# Tabulated defect formation energy and outward shift of the neighbours of phosphorus vacancies in crystals that contain phosphorus

For 8 phosphorus vacancies in crystals that contain phosphorus, the defect formation energy and outward shift of the neighbours were calculated with PBE in the unnamed code. The results are given in the following table.

| crystal | crystal structure | defect | defect formation energy (eV) | mean outward shift of neighbours (Å) |
|---|---|---|---|---|
| FePTe3 | – | P vacancy, sheet, cell of 29 atoms | 0.36 | −1.048 |
| Al4GaP5 | Imm2 | P vacancy (next to 3 Al and 1 Ga), cell of 29 atoms | 4.03 | −0.200 |
| Al2GaIn2P5 | Pm | P vacancy (site 8 of 10), cell of 39 atoms | 2.82 | −0.174 |
| Ga2AsP | Cm | P vacancy (site 1 of 2), cell of 31 atoms | 3.22 | −0.165 |
| AlGa3P4 | Amm2 | P vacancy (next to 4 Ga), cell of 31 atoms | 3.40 | −0.156 |
| TaNb2P3 | P-6m2 | P vacancy (next to 6 Nb), cell of 23 atoms | 4.11 | 0.013 |
| AgP2 | P2_1/c | P vacancy (5-fold site), cell of 23 atoms | 1.62 | 0.119 |
| LaFe4P12 | Im-3 | P vacancy, cell of 33 atoms | 2.93 | 0.142 |

The defect formation energy ranges from 0.36 eV for the P vacancy in FePTe3 to 4.11 eV for the P vacancy in TaNb2P3. No clear relation between outward shift of the neighbours and defect formation energy is apparent in this table. Averaged over the 4 crystals that contain gallium, the defect formation energy is 3.37 eV. For the others, the average is 2.26 eV.